# Calculated density of states near the Fermi level, maximum atomic spin moment and defect formation energy for iron vacancies in crystals that contain iron

This page lists the density of states near the Fermi level, maximum atomic spin moment and defect formation energy of 8 iron vacancies in crystals that contain iron. I calculated all values with PBE in Quantum ESPRESSO 7.5.

| crystal | crystal structure | defect | DOS within 0.4 eV of the Fermi level (states/eV per atom) | max. spin moment of an atom (μB) | defect formation energy (eV) |
|---|---|---|---|---|---|
| Cr2FeS4 | spinel | Fe vacancy, cell of 27 atoms | 0.43 | 3.13 | 0.610 |
| LuVFeO4 | R3m | Fe vacancy, cell of 27 atoms | 0.60 | 3.42 | −0.455 |
| Fe7Co | Im-3m | Fe vacancy (next to 8 Fe), cell of 31 atoms | 0.78 | 2.68 | 2.068 |
| Fe2Ni3Pt3 | P-4m2 | Fe vacancy (next to 4 Ni and 8 Pt), cell of 31 atoms | 0.89 | 3.22 | 1.219 |
| Fe6NiPt | P4/mmm | Fe vacancy (next to 10 Fe and 4 Pt), cell of 31 atoms | 0.92 | 2.93 | 1.657 |
| ZrFe2 | cubic Laves | Fe vacancy, cell of 23 atoms | 0.92 | 1.97 | 2.799 |
| FeNi | R-3m | Fe vacancy, cell of 31 atoms | 1.07 | 2.65 | 1.747 |
| FeNi6Pt | P4/mmm | Fe vacancy, cell of 31 atoms | 1.26 | 2.90 | 1.911 |

As a rule, the larger the maximum atomic spin moment, the lower the defect formation energy, although the trend is not strict. The Fe vacancy in Fe7Co does not fit the trend. Compared with the Fe vacancy in FeNi, its maximum atomic spin moment is larger (2.68 μB against 2.65 μB), while its defect formation energy is higher (2.068 eV against 1.747 eV). Defect formation energy ranges from −0.455 eV for the Fe vacancy in LuVFeO4 up to 2.799 eV for the Fe vacancy in ZrFe2. For the defects, I used the neutral state and the pure elements as the source and sink of atoms.